The table lists Poisson's ratio, Debye temperature, formation energy and shear modulus for 14 crystals that contain lead, calculated with SevenNet-l3i5 in SevenNet 0.13.0.

| crystal | structure | Poisson's ratio | elastic Debye temperature (K) | formation energy (eV/atom) | shear modulus (GPa) |
|---|---|---|---|---|---|
| Th3Pb2 | P4/mbm | 0.37 | 143.37 | -0.2730 | 21 |
| CdPb5Se2S4 | C2/m | 0.30 | 186.07 | -0.5324 | 21 |
| Pb2SeS | P4/mmm | 0.30 | 187.91 | -0.5458 | 23 |
| Pb4SeS3 | P2/c | 0.30 | 194.52 | -0.5462 | 24 |
| Pb4SeS3 | C2/m | 0.30 | 195.53 | -0.5464 | 24 |
| Si2Ge2PbC | Imm2 | 0.34 | 239.82 | 0.3032 | 22 |
| Si6SnPb | P-42m | 0.30 | 288.58 | 0.2593 | 26 |
| Zn3PbS4 | Pm-3m | 0.32 | 289.72 | -0.3665 | 31 |
| ScNbPb2O6 | Amm2 | 0.32 | 309.26 | -2.2537 | 38 |
| La2ZrPbO6 | R-3 | 0.31 | 311.24 | -2.8702 | 38 |
| Sr3Cu2PbO6 | P-1 | 0.30 | 354.67 | -1.7823 | 44 |
| PbSbAsO6 | P-31c | 0.30 | 362.53 | -1.3426 | 45 |
| Ba2ZrPbO6 | Fm-3m | 0.28 | 415.89 | -2.4742 | 69 |
| CaMg4PbS6O24 | P-3 | 0.21 | 437.23 | -1.9140 | 32 |

Si2Ge2PbC has the highest formation energy in the table (0.3032 eV/atom), La2ZrPbO6 the lowest (-2.8702 eV/atom). The table shows a tendency toward a lower shear modulus in crystals with a higher formation energy. The tendency does not hold for Si6SnPb and CdPb5Se2S4. Although the formation energy of Si6SnPb (0.2593 eV/atom) is higher than that of CdPb5Se2S4 (-0.5324 eV/atom), its shear modulus (26 GPa) is higher than that of CdPb5Se2S4 (21 GPa). Compared with Pb4SeS3 (P2/c), Zn3PbS4 too has the higher formation energy (-0.3665 eV/atom against -0.5462 eV/atom) but a shear modulus that is higher (31 GPa against 24 GPa).